**Band gap and ionisation energy of films that contain selenium**

Data: band gap and ionisation energy of 9 films that contain selenium, each value calculated in SIESTA with WC. The geometries come from an earlier relaxation with PBEsol.

```
crystal             crystal structure                     film  band gap (eV)  ionisation energy (eV)
HgSe(110)                 zinc blende                    8.8 Å           0.78                    5.37
ZnBe3Se2S2(11-20)                 R3m                    7.2 Å           2.51                    6.06
SnPb4TeSe4(11-20)                 R3m                    4.3 Å           1.36                    4.64
MgCd4Te2Se3(11-20)                R3m                    4.4 Å           2.37                    5.75
ZnCd2Te2Se(11-20)                P3m1                    6.6 Å           1.71                    5.30
ZnHg3Te2Se2(010)                   Cm                    4.4 Å           1.84                    5.26
Tl3AsSe3(11-20)                   R3m                   14.7 Å           0.87                    4.55
Ga2Se3(010)                         –  12 Å, Se at the surface           1.30                    5.24
GeSn2Te2Se(11-20)                P3m1                    6.4 Å           0.39                    4.54
```

In the table, ZnBe3Se2S2(11-20) has the highest ionisation energy, at 6.06 eV, and GeSn2Te2Se(11-20) has the lowest ionisation energy, at 4.54 eV. A larger band gap generally goes with a higher ionisation energy. SnPb4TeSe4(11-20) and HgSe(110) run against this tendency. SnPb4TeSe4(11-20) has the larger band gap, 1.36 eV against 0.78 eV, but its ionisation energy, 4.64 eV, is lower than the 5.37 eV of HgSe(110). The 3 crystals that contain zinc have a mean ionisation energy of 5.54 eV. The others have a mean of 5.01 eV.